Calculation setup: PBE+U, code VASP. The table gives net spin moment per atom outside the frozen 4f shells and volume per atom for 6 crystals of four elements. Unlike the other columns, mean atomic mass follows from the formula and was not calculated. Not all of these crystals are necessarily makeable. The calculations don't address that, and some exist only on paper.

\begin{tabular}{lrrrr}
\hline
crystal & structure & net moment per atom, without frozen 4f (μB) & mean atomic mass (u) & volume per atom (Å³) \\
\hline
BaHo2Ni2O7 & C2/m & 0.17 & 58.0 & 12.37 \\
Pr2VFeO6 & P2\_1/c & 0.30 & 48.5 & 12.42 \\
Eu2TmGa9Pt2 & Immm & 1.02 & 106.5 & 19.79 \\
ErCrTeO6 & P-31c & 0.33 & 49.2 & 12.50 \\
TmVSi2O7 & Cmme & 0.00 & 35.3 & 10.75 \\
SrEr2NiO5 & P4/mbm & 0.22 & 62.3 & 12.98 \\
\hline
\end{tabular}

In most cases, the crystal with the larger volume per atom also has the higher mean atomic mass. Pr2VFeO6 goes against this: its volume per atom is larger than that of BaHo2Ni2O7 (12.42 Å³ against 12.37 Å³), yet its mean atomic mass is lower (48.5 u against 58.0 u). Of all entries, Eu2TmGa9Pt2 has the largest volume per atom, at 19.79 Å³. TmVSi2O7 has the smallest, at 10.75 Å³.